Crystals of four elements and their calculated mean nearest-neighbour distance, maximum zone-centre phonon frequency without LO shift and elastic constant C13

The table summarizes the mean nearest-neighbour distance, maximum zone-centre phonon frequency without LO shift and elastic constant C13 computed for 11 crystals of four elements, using the LDA method as implemented in SIESTA 5.4.2.

| crystal | mean nearest-neighbour distance (Å) | max. phonon at Γ, no LO shift (cm⁻¹) | C13 (GPa) |
|---|---|---|---|
| ScBiTeSe2 (R3m) | 2.7760 | 246.7 | 27.3 |
| In4TeSe2S (R3m) | 2.6604 | 254.9 | 21.1 |
| GaInTeSe (P-6m2) | 2.5907 | 295.6 | 15.1 |
| MgPbSeS (P3m1) | 2.5701 | 332.9 | 39.1 |
| Mg2ZnAsP (P3m1) | 2.5602 | 354.7 | 37.0 |
| CsZn4AsP2 (P4/mmm) | 2.5576 | 325.6 | 28.8 |
| Al2CuAsTe2 (I-4m2) | 2.4948 | 373.1 | 54.4 |
| Zn5Hg2TeS6 (R3m) | 2.3702 | 356.1 | 53.4 |
| Al2CuAsS2 (I-4m2) | 2.3013 | 458.3 | 70.6 |
| CaAg2GeO4 (I-42m) | 1.9562 | 704.0 | 98.5 |
| CuTeCN (P6_3mc) | 1.5679 | 2156.5 | 30.3 |

The highest elastic constant C13 is found for CaAg2GeO4 (98.5 GPa), the lowest for GaInTeSe (15.1 GPa). A higher maximum zone-centre phonon frequency without LO shift is generally accompanied by a higher elastic constant C13, although the trend is not strict.

One counterexample is found in CuTeCN, whose maximum zone-centre phonon frequency without LO shift is higher than that of Al2CuAsTe2 (2156.5 cm⁻¹ against 373.1 cm⁻¹) while its elastic constant C13 is lower (30.3 GPa against 54.4 GPa). The trend is also broken by GaInTeSe and ScBiTeSe2, since the maximum zone-centre phonon frequency without LO shift of GaInTeSe (295.6 cm⁻¹) is higher than that of ScBiTeSe2 (246.7 cm⁻¹), while the elastic constant C13 of GaInTeSe (15.1 GPa) is lower than that of ScBiTeSe2 (27.3 GPa). Averaged over the 4 crystals that contain selenium, the elastic constant C13 amounts to 25.7 GPa. The average over the rest of the table is 53.3 GPa.